For 9 elemental crystals, the volume per atom, density of states near the Fermi level and Fermi velocity were calculated in VASP 6.6.1 with r2SCAN-L. The results are tabulated here.

```
crystal,structure,volume per atom (Å³),DOS within 0.2 eV of the Fermi level (states/eV per atom),mean Fermi velocity (×10⁵ m/s)
Rh,bcc,14.52,1.8,3.7
Rh,R-3m,14.07,1.6,3.8
Mo,fcc,16.06,1.3,5.2
Mo,hcp,16.14,1.3,5.0
Ir,P4_2/mnm,14.78,1.2,3.5
Ru,Fmm2,13.92,0.8,5.5
Ru,hcp,13.77,0.8,6.6
Mo,bcc,15.80,0.6,7.8
Li,fcc,19.16,0.5,8.1
```

Where the density of states near the Fermi level is higher, the Fermi velocity is usually lower. One case against the trend: for Rh (R-3m) the density of states near the Fermi level is 1.6 states/eV per atom and the Fermi velocity is 3.8 ×10⁵ m/s, for Ir the density of states near the Fermi level is 1.2 states/eV per atom and the Fermi velocity is 3.5 ×10⁵ m/s. The higher density of states near the Fermi level here comes with the higher Fermi velocity. Li has the highest Fermi velocity in the table (8.1 ×10⁵ m/s), and Ir has the lowest Fermi velocity (3.5 ×10⁵ m/s).